**Crystals that contain lithium: calculated band gaps**

Calculations with evGW0@r2SCAN in VASP 6.6.1 have given us the band gaps of 10 crystals that contain lithium, which are set out in the table below. The structures used here were relaxed beforehand with r2SCAN. Unlike the other columns, the mean atomic mass was not calculated but taken from the formula of each crystal.

| crystal | structure | band gap (eV) | mean atomic mass (u) |
|---|---|---|---|
| LiInO2 | I4_1/amd | 3.7 | 38 |
| Li2SnF6 | P321 | 10.7 | 27 |
| LiIrS2 | P-3m1 | 2.0 | 66 |
| LiScO2 | I4_1/amd | 6.9 | 21 |
| LiTaO3 | R3c | 5.9 | 47 |
| Li3PS4 | I-42m | 5.1 | 23 |
| Li2HfF6 | P-31m | 12.7 | 34 |
| LiInSe2 | I-42d | 3.1 | 70 |
| LiGaSe2 | I-42d | 3.9 | 59 |
| Li2ZrF6 | P-31m | 11.8 | 24 |

Among these crystals, Li2HfF6 has the largest band gap, at 12.7 eV, while LiIrS2 has the smallest, at 2.0 eV. The table suggests that a larger band gap goes, more often than not, with a lower mean atomic mass. The comparison between Li2HfF6 and LiScO2 runs the other way. Although the band gap of Li2HfF6 is larger, at 12.7 eV against 6.9 eV, its mean atomic mass is higher, at 34 u against 21 u.